Calculated change in volume per atom, substitution energy and density of states near the Fermi level of germanium-doped crystals

The table lists the change in volume per atom, substitution energy and density of states near the Fermi level of 8 germanium-doped crystals, calculated with r2SCAN+rVV10 in the unnamed code.

| crystal | crystal structure | defect | change in volume (%) | substitution energy (eV) | DOS within 0.4 eV of the Fermi level (states/eV per atom) |
|---|---|---|---|---|---|
| CoSi2 | fluorite | Ge-doped, cell of 24 atoms | 3.6 | 2.5 | 0.2 |
| Nb2Si3C5 | P3m1 | Ge-doped, cell of 40 atoms | 2.6 | 3.0 | 0.3 |
| LuRu2Si2 | I4/mmm | Ge-doped, cell of 25 atoms | 0.6 | 0.7 | 0.4 |
| AlCo2Si2 | P-3m1 | Ge-doped, cell of 45 atoms | 0.5 | 0.8 | 0.3 |
| TaAl5Rh4 | P4/mmm | Ge-doped, cell of 40 atoms | 0.2 | 1.9 | 0.3 |
| Ti2GaN | P6_3/mmc | Ge-doped, cell of 32 atoms | −0.3 | 0.0 | 0.4 |
| Fe | fcc | Ge-doped, cell of 27 atoms | −0.4 | −0.6 | 0.8 |
| SnO | P4/nmm | Ge-doped, cell of 32 atoms | −1.1 | 0.7 | 0.0 |

Crystals with a higher substitution energy generally have a larger change in volume per atom as well. Ge-doped TaAl5Rh4 and Ge-doped LuRu2Si2 are one exception. Ge-doped TaAl5Rh4 has the higher substitution energy of the two, 1.9 eV compared with 0.7 eV, while its change in volume per atom, 0.2 %, is smaller than that of Ge-doped LuRu2Si2, 0.6 %. Ge-doped CoSi2 has the largest change in volume per atom in the table, 3.6 %. The smallest value, −1.1 %, belongs to Ge-doped SnO.